## Crystals of space group Pmm2 that contain silicon with their calculated longitudinal speed of sound, formation energy, maximum zone-centre phonon frequency without LO shift and bulk modulus

Below are 9 crystals of space group Pmm2 that contain silicon with their longitudinal speed of sound, formation energy, maximum zone-centre phonon frequency without LO shift and bulk modulus. The values come from PET-OMat-S calculations run in UPET.

```
crystal,longitudinal speed of sound (km/s),formation energy (eV/atom),"max. phonon at Γ, no LO shift (cm⁻¹)",bulk modulus (GPa)
Si3Sn4Pb,3.696,0.20,352,44
ZnSiSbP,4.893,-0.05,389,62
TiTaSi2,4.934,-0.38,408,123
TiTaSiGe,4.990,-0.32,399,142
NiMoSiGe,5.486,-0.15,385,167
TiMoSi2,6.945,-0.39,426,168
CoPtSiGe,4.831,-0.30,370,174
CoMoSiGe,5.507,-0.10,375,178
TiWSiC,5.856,-0.18,599,191
```

In most pairs of crystals, the one with the higher maximum zone-centre phonon frequency without LO shift also has the higher longitudinal speed of sound. Not every crystal fits. TiTaSi2 has the higher maximum zone-centre phonon frequency without LO shift (408 cm⁻¹, against 375 cm⁻¹ for CoMoSiGe) but the lower longitudinal speed of sound (4.934 km/s, against 5.507 km/s).

The 4 crystals that contain titanium have a mean maximum zone-centre phonon frequency without LO shift of 458 cm⁻¹. For the others, the mean is 374 cm⁻¹. At one end of the maximum zone-centre phonon frequency without LO shift column stands TiWSiC with 599 cm⁻¹. At the other end stands Si3Sn4Pb with 352 cm⁻¹.